Calculated density of states near the Fermi level, formation energy and volume per atom for crystals of space group R-3m

We calculate the density of states near the Fermi level, formation energy and volume per atom of 9 crystals of space group R-3m with PBE, running the unnamed code, and collect the results in this table. The mean atomic mass does not come from the calculations. It follows directly from the formula. PBE usually gives volumes slightly larger than measured ones, and so densities slightly too low.

| crystal | DOS within 0.2 eV of the Fermi level (states/eV per atom) | mean atomic mass (u) | formation energy (eV/atom) | volume per atom (Å³) |
|---|---|---|---|---|
| Hg2PBr | 0.3 | 128.01 | 0.02 | 25.01 |
| Al2Tl2CoAu | 0.6 | 119.77 | −0.03 | 21.67 |
| Al2In2CoAu | 0.5 | 89.92 | −0.21 | 20.02 |
| Al2Ga2CoAu | 0.5 | 74.89 | −0.31 | 17.18 |
| WMo | 0.8 | 139.90 | 0.39 | 16.41 |
| CoMo | 1.2 | 77.44 | 0.26 | 13.34 |
| Ni4Pt | 1.6 | 85.97 | 0.03 | 12.17 |
| Zr2Nb3N5 | 0.4 | 53.12 | −1.27 | 11.29 |
| TaNb4C5 | 0.4 | 61.26 | −0.62 | 11.27 |

Ni4Pt has the highest density of states near the Fermi level in the table, at 1.6 states/eV per atom, and Hg2PBr has the lowest, at 0.3 states/eV per atom. In most cases, a crystal whose formation energy is higher also has a higher density of states near the Fermi level. The tendency does not hold for Hg2PBr and Al2Ga2CoAu. Although Hg2PBr has a higher formation energy (0.02 eV/atom, against −0.31 eV/atom for Al2Ga2CoAu), its density of states near the Fermi level of 0.3 states/eV per atom is lower than the 0.5 states/eV per atom of Al2Ga2CoAu. The formation energy of WMo (0.39 eV/atom) is higher than that of Ni4Pt (0.03 eV/atom), and still the density of states near the Fermi level of WMo, 0.8 states/eV per atom, is lower than the 1.6 states/eV per atom of Ni4Pt. This pair also runs against the tendency.